The table below lists the work function and density of states near the Fermi level of 11 films with (001) faces, all calculated with r2SCAN in VASP. Keep in mind that the geometries come from an earlier relaxation with LDA.

\begin{tabular}{lrrrr}
\hline
crystal & crystal structure & film & work function (eV) & DOS within 0.2 eV of the Fermi level (states/eV per atom) \\
\hline
Ti3O5(001) & Cmcm & 9.7 Å & 2.978 & 0.441 \\
TaNb2CN2(001) & Immm & 14.0 Å & 3.251 & 0.433 \\
ZrHf2C3(001) & Immm & 14.6 Å & 3.616 & 0.260 \\
BaIrPbO4(001) & – & 13 Å, Pb at the surface & 4.029 & 0.529 \\
ZrTiAg(001) & – & 12 Å, Zr at the surface & 4.053 & 0.964 \\
HfTiAg(001) & – & 12 Å, Hf at the surface & 4.141 & 0.976 \\
Co4Cu(001) & Immm & 12.2 Å & 4.172 & 0.812 \\
NiCu(001) & – & 8 Å, Cu at the surface & 4.668 & 1.157 \\
VNi2(001) & Immm & 14.8 Å & 4.986 & 1.016 \\
RhRu2(001) & C2/c & 10.6 Å & 5.139 & 1.153 \\
SeS(001) & P4/mmm & 8.2 Å & 5.296 & 0.527 \\
\hline
\end{tabular}

In most rows, the density of states near the Fermi level is higher when the work function is larger. This is a tendency rather than a strict rule. Compare SeS(001) and HfTiAg(001). SeS(001) has the larger work function, 5.296 eV against 4.141 eV. But its density of states near the Fermi level, 0.527 states/eV per atom, is lower than the 0.976 states/eV per atom of HfTiAg(001). A further exception is found with ZrHf2C3(001) and Ti3O5(001). Of the two, ZrHf2C3(001) has the larger work function, 3.616 eV compared with 2.978 eV for Ti3O5(001), but its density of states near the Fermi level is lower, at 0.260 states/eV per atom against 0.441 states/eV per atom. Compare BaIrPbO4(001) and ZrTiAg(001). Their work function is nearly the same (4.029 eV and 4.053 eV), but their density of states near the Fermi level differs clearly: 0.529 states/eV per atom against 0.964 states/eV per atom.